Each row is one of 8 films that contain rhodium. The columns give the density of states near the Fermi level and net spin moment per atom. These are calculated values, obtained with PBEsol in FLEUR.

| crystal | crystal structure | film | DOS within 0.2 eV of the Fermi level (states/eV per atom) | net moment per atom (μB) |
|---|---|---|---|---|
| Ni2Rh3(001) | – | 9 Å, Ni at the surface | 1.53 | 0.4 |
| Co2Rh3(111) | – | 11 Å, Co at the surface | 1.41 | 0.9 |
| CoNi2Cu2Rh(100) | – | 12 Å, Rh at the surface | 1.11 | 0.5 |
| AlFe2Rh(110) | – | 8 Å, Rh at the surface | 1.07 | 1.4 |
| TiFeRh2(110) | – | 8 Å, Ti at the surface | 1.01 | 0.9 |
| FeRh(110) | – | 8 Å, Fe at the surface | 0.85 | 2.1 |
| MgFeRh2(110) | – | 8 Å, Mg at the surface | 0.75 | 1.1 |
| MnRh2Sn(110) | Heusler | 8.8 Å | 0.59 | 1.1 |

The table shows a trend. Where the density of states near the Fermi level is higher, the net spin moment per atom is mostly smaller. Compare FeRh(110) and MnRh2Sn(110). FeRh(110) has the higher density of states near the Fermi level, 0.85 states/eV per atom against 0.59 states/eV per atom. But its net spin moment per atom is larger, 2.1 μB against 1.1 μB. Among these crystals, the net spin moment per atom of FeRh(110) is largest, at 2.1 μB. The net spin moment per atom of Ni2Rh3(001) is smallest, at 0.4 μB.